The table below lists the band gap, mean nearest-neighbour distance and formation energy of 7 crystals that contain calcium, as calculated with r2SCAN in GPAW. No calculation was needed for the mean atomic mass, which was derived from the formula of each crystal.

| crystal | structure | mean atomic mass (u) | band gap (eV) | mean nearest-neighbour distance (Å) | formation energy (eV/atom) |
|---|---|---|---|---|---|
| Ca3AsPO8 | R3m | 27.2 | 5.4 | 1.7764 | -2.738 |
| Ca3ZnO4 | Pm-3m | 31.2 | 1.7 | 2.3454 | -2.696 |
| CaMgS2 | P4/mmm | 32.1 | 2.8 | 2.7430 | -2.006 |
| CaAlInTe2S2 | C2 | 71.6 | 2.7 | 2.4596 | -1.136 |
| CaAu5 | F-43m | 170.8 | 0.0 | 2.9261 | -0.436 |
| Ca2ZnH6 | I4/mmm | 16.8 | 1.2 | 1.9717 | -0.411 |
| CaP6 | Pm-3m | 32.3 | 0.0 | 2.3282 | 0.654 |

- The highest formation energy in the table was that of CaP6 (0.654 eV/atom), and the lowest was that of Ca3AsPO8 (-2.738 eV/atom).
- A lower formation energy was usually found in the crystals whose band gap was larger.
- Compared with Ca3ZnO4, CaMgS2 had a larger band gap, 2.8 eV against 1.7 eV, and yet a higher formation energy, -2.006 eV/atom against -2.696 eV/atom, contrary to the tendency.